For this report I calculated the minimum optical phonon frequency and mean nearest-neighbour distance of 7 crystals that contain germanium, using PBEsol in the unnamed code, and the results are gathered in the table below.

| crystal | structure | min. optical phonon at Γ (cm⁻¹) | mean nearest-neighbour distance (Å) |
|---|---|---|---|
| GePbAs2 | I-42d | 29.44 | 2.5703 |
| Ge2SnS3 | P-3m1 | −73.95 | 2.7134 |
| TaGeC2 | R3m | 92.86 | 2.0202 |
| VMo4Si2Ge | I4/mcm | 130.11 | 2.5068 |
| YPt2Ge2 | P4/nmm | 48.42 | 2.6016 |
| HfSi4GeN8 | Pm | 67.67 | 1.7613 |
| SiGe2SnO8 | Cmm2 | 143.62 | 1.8512 |

Of the crystals in the table, Ge2SnS3 has the largest mean nearest-neighbour distance (2.7134 Å) and HfSi4GeN8 has the smallest mean nearest-neighbour distance (1.7613 Å). Broadly speaking, the minimum optical phonon frequency falls as the mean nearest-neighbour distance rises, though there are some exceptions. One exception concerns VMo4Si2Ge and HfSi4GeN8. The mean nearest-neighbour distance is larger for VMo4Si2Ge (2.5068 Å) than for HfSi4GeN8 (1.7613 Å), while the minimum optical phonon frequency of VMo4Si2Ge, at 130.11 cm⁻¹, is higher than that of HfSi4GeN8, at 67.67 cm⁻¹.

Negative values in this table should be read as imaginary phonon frequencies. Where one appears, the structure is not stable in the form considered.